### Calculated mean nearest-neighbour distance, maximum zone-centre phonon frequency without LO shift and band gap for crystals that contain bismuth

For 16 crystals that contain bismuth, the table gives the mean nearest-neighbour distance, maximum zone-centre phonon frequency without LO shift and band gap as calculated with AM05. The calculations were run in SIESTA 5.4.2.

| crystal | mean nearest-neighbour distance (Å) | max. phonon at Γ, no LO shift (cm⁻¹) | band gap (eV) |
|---|---|---|---|
| KTiBiO4 (P4/nmm) | 2.110 | 861.2 | 2.268 |
| RbBiO2 (C2/c) | 2.320 | 509.2 | 1.980 |
| Ca3BiCl3 (Pm-3m) | 2.981 | 251.0 | 1.823 |
| SrCuBiS3 (Cmcm) | 2.556 | 274.8 | 1.555 |
| KCaZrBiO6 (F-43m) | 2.235 | 799.9 | 1.052 |
| NaBiO2 (C2/c) | 2.286 | 368.5 | 0.824 |
| TlBiTeSe (C2/m) | 3.090 | 135.0 | 0.347 |
| MgSn2Bi2 (R-3m) | 3.070 | 163.3 | 0.000 |
| Li2HgBi (F-43m) | 3.055 | 266.7 | 0.000 |
| LaBi3 (Cu3Au type) | 3.524 | 103.5 | 0.000 |
| MgBi2O6 (C2/m) | 2.063 | 593.2 | 0.000 |
| NiBi (NiAs type) | 2.643 | 206.2 | 0.000 |
| CoBi (NiAs type) | 2.641 | 239.3 | 0.000 |
| La4Bi3Sb (Pm-3m) | 3.270 | 124.2 | 0.000 |
| Ga2BiAs (P-4m2) | 2.582 | 226.1 | 0.000 |
| CdSiBi2 (I-42d) | 2.759 | 297.6 | 0.000 |

- Looking down the columns, the crystals with the larger mean nearest-neighbour distance usually have the lower maximum zone-centre phonon frequency without LO shift.
- Li2HgBi and NiBi go against this. The mean nearest-neighbour distance of Li2HgBi is larger (3.055 Å against 2.643 Å), but its maximum zone-centre phonon frequency without LO shift is higher than that of NiBi (266.7 cm⁻¹ against 206.2 cm⁻¹).
- Of all the crystals here, KTiBiO4 has the highest maximum zone-centre phonon frequency without LO shift (861.2 cm⁻¹), while LaBi3 has the lowest (103.5 cm⁻¹).
- Taking the 5 crystals that contain oxygen on their own, their maximum zone-centre phonon frequency without LO shift averages 626.4 cm⁻¹, against 208.0 cm⁻¹ for the rest.